Using MACE with MACE-MPA-0+D3(BJ), we calculated the outward shift of the neighbours and maximum shift of a host atom of 10 point defects in crystals that contain cadmium. Here are the numbers.

| crystal | crystal structure | defect | mean outward shift of neighbours (Å) | max. shift of a host atom (Å) |
|---|---|---|---|---|
| ZnCdP2S6 | C2 | P vacancy, cell of 29 atoms | −0.51 | 1.90 |
| Zn3Cd2S5 | R3m | Zn vacancy (site 3 of 3), cell of 29 atoms | −0.09 | 0.34 |
| MgZnCd2S4 | P3m1 | S vacancy (next to 3 Cd and 1 Zn), cell of 31 atoms | −0.24 | 0.54 |
| ZnCdSn2O6 | R3 | Cd vacancy, cell of 39 atoms | 0.02 | 0.19 |
| Zn3CdSe2S2 | P3m1 | Cd vacancy, cell of 31 atoms | −0.26 | 0.28 |
| MgCdSeS | R3m | S-on-Se antisite, cell of 28 atoms | −0.09 | 0.10 |
| Zn3Cd2SeS4 | R3m | S vacancy (site 1 of 4), cell of 29 atoms | −0.17 | 1.06 |
| Mg4CdO5 | R-3m | O vacancy (site 1 of 3), cell of 39 atoms | 0.02 | 0.02 |
| Mg2Cd2Te3S | Pmm2 | Te vacancy (site 2 of 2), cell of 31 atoms | −0.55 | 0.98 |
| Cd6SeS5 | P3m1 | Se-on-S antisite (site 5 of 5), cell of 36 atoms | 0.09 | 0.11 |

Of all the crystals listed, the Se-on-S antisite in Cd6SeS5 has the largest outward shift of the neighbours at 0.09 Å, while the Te vacancy in Mg2Cd2Te3S has the smallest at −0.55 Å. Crystals with a larger maximum shift of a host atom tend to have a smaller outward shift of the neighbours, though not in every case. The trend does not hold for the Cd vacancy in ZnCdSn2O6 and the S-on-Se antisite in MgCdSeS. The maximum shift of a host atom is 0.19 Å for the Cd vacancy in ZnCdSn2O6 and 0.10 Å for the S-on-Se antisite in MgCdSeS, while the outward shift of the neighbours is 0.02 Å for the Cd vacancy in ZnCdSn2O6, which is larger than the −0.09 Å of the S-on-Se antisite in MgCdSeS. We see this again when comparing the S vacancy in Zn3Cd2SeS4 with the Cd vacancy in Zn3CdSe2S2. The maximum shift of a host atom is 1.06 Å for the S vacancy in Zn3Cd2SeS4 and 0.28 Å for the Cd vacancy in Zn3CdSe2S2, and the outward shift of the neighbours is −0.17 Å and −0.26 Å respectively, so the S vacancy in Zn3Cd2SeS4 combines the larger maximum shift of a host atom with the larger outward shift of the neighbours of the two.